### Crystals of space group C2/m, computed volume per atom and density

The table lists volume per atom and density for 19 crystals of space group C2/m, calculated with EAM in LAMMPS 22 Jul 2025. Unlike the other columns, mean atomic mass is fixed by the formula.

```
crystal   volume per atom (Å³)  density (g/cm³)  mean atomic mass (u)
Al4Ag                    16.65             4.30                    43
FeCo                     11.36             8.39                    57
NiCu                     11.49             8.83                    61
CoCu                     11.48             8.86                    61
Ni2Cu3                   11.58             8.84                    62
CoCu2                    11.58             8.89                    62
Fe3Pd                    12.61             9.02                    68
Ni3Pd                    12.02             9.76                    71
FeNi2Mo2                 13.32             9.10                    73
Cu3Ag                    13.37             9.27                    75
Co3Pd2                   12.82            10.09                    78
Ni5Au2                   12.62            12.92                    98
Ni2Au                    13.13            13.25                   105
Ag                       17.10            10.47                   108
Ni3Pt2                   12.12            15.51                   113
WMo3                     15.76            12.43                   118
W3Mo2                    15.87            15.56                   149
AgAu6                    16.89            18.12                   184
ReW4                     15.15            20.20                   184
```

Density ranges from 4.30 g/cm³ for Al4Ag to 20.20 g/cm³ for ReW4. As a rule, the mean atomic mass is higher in crystals whose density is higher. Ni5Au2 and Ag go against this tendency. Ni5Au2 has the higher density (12.92 g/cm³ against 10.47 g/cm³), yet its mean atomic mass is lower: 98 u against 108 u. The volume per atom of Ag is 17.10 Å³, compared with 12.62 Å³ for Ni5Au2. This is why Ag ends up less dense although its atoms are heavier. Density is mean atomic mass over volume per atom. Mean density: 16.06 g/cm³ for the 3 crystals that contain tungsten, 10.35 g/cm³ for the rest.